For 6 crystals that contain aluminium, the net spin moment per atom and density of states near the Fermi level given below were obtained from AM05 calculations carried out in VASP. The crystal structures used here had previously been relaxed with PBEsol.

```
crystal    structure  net moment per atom (μB)  DOS within 0.2 eV of the Fermi level (states/eV per atom)
V3Al           Pm-3n                      0.21                                                       1.80
Mn3Al          Pm-3n                      0.16                                                       1.43
AlNi3     Cu3Au type                      0.17                                                       0.94
Al4CoNi3       Im-3m                      0.07                                                       0.60
Mn2AlB2         Cmmm                      0.14                                                       0.56
Al5CoNi          R3m                      0.07                                                       0.46
```

Density of states near the Fermi level and net spin moment per atom are positively correlated in this set: crystals whose density of states near the Fermi level is higher mostly have a larger net spin moment per atom. One exception concerns Mn3Al and AlNi3. The density of states near the Fermi level is higher for Mn3Al (1.43 states/eV per atom) than for AlNi3 (0.94 states/eV per atom), whereas the net spin moment per atom is smaller for Mn3Al (0.16 μB) than for AlNi3 (0.17 μB). Separating the 3 crystals that contain nickel from the others gives mean net spin moments per atom of 0.10 μB and 0.17 μB, respectively.